**On the lattice parameter a and density of crystals of space group I4/mmm that contain silicon**

For 6 crystals of space group I4/mmm that contain silicon, the lattice parameter a and density were calculated with revPBE in SIESTA 5.4.2, and the results are collected in the following table. The column of mean atomic masses is derived from the formulae and does not depend on the calculations.

```
crystal    a (Å)  mean atomic mass (u)  density (g/cm³)
Nb4SiCN2  4.6689                 54.97            7.190
Pt2Si     3.9858                139.41           14.398
HfNi2Si2  3.7720                 70.41            8.408
ZrCo2Si2  3.7678                 53.05            6.387
WSi2      3.2380                 80.00            9.634
MoSi2     3.2254                 50.71            6.148
```

The values of the density extend from 6.148 g/cm³, obtained for MoSi2, up to 14.398 g/cm³, obtained for Pt2Si. Sorting by the mean atomic mass and sorting by the density yield the same order of the crystals in every position.